### Density of states near the Fermi level and mean nearest-neighbour distance in a set of crystals that contain gallium

The table below gives the density of states near the Fermi level and mean nearest-neighbour distance of 10 crystals that contain gallium, calculated with vdW-DF-C09 in SIESTA. Unlike the other columns, the mean atomic mass is taken from the formula, not calculated.

```
crystal,DOS within 0.2 eV of the Fermi level (states/eV per atom),mean atomic mass (u),mean nearest-neighbour distance (Å)
Ga2InCu (P4/mmm),0.408,79.45,2.905
GaSbBr (P-3m1),0.419,90.46,2.851
GaInAg7Au (Pm),0.266,113.66,2.849
GaIn2Te4 (P3m1),0.469,115.68,2.813
GaSe (zinc blende),0.667,74.35,2.668
Ga2Au (antifluorite),0.316,112.14,2.667
Ga2Ge2Se5 (P-3m1),0.149,75.51,2.662
Ga2Ge2S5 (P-3m1),0.100,49.45,2.532
GaAgO2 (R-3m),0.126,52.40,2.154
GaBSbN (Pmm2),0.265,54.08,1.800
```

The density of states near the Fermi level ranges from 0.100 states/eV per atom for Ga2Ge2S5 to 0.667 states/eV per atom for GaSe. In most cases, a crystal whose mean nearest-neighbour distance is larger also has a higher density of states near the Fermi level. Compare Ga2InCu with GaSe: the mean nearest-neighbour distance is 2.905 Å for Ga2InCu and 2.668 Å for GaSe, so Ga2InCu has the larger mean nearest-neighbour distance. Its density of states near the Fermi level, however, is lower, 0.408 states/eV per atom against 0.667 states/eV per atom. For GaSe and Ga2Au, the mean nearest-neighbour distance is almost the same (2.668 Å against 2.667 Å), whereas the density of states near the Fermi level differs clearly (0.667 states/eV per atom against 0.316 states/eV per atom).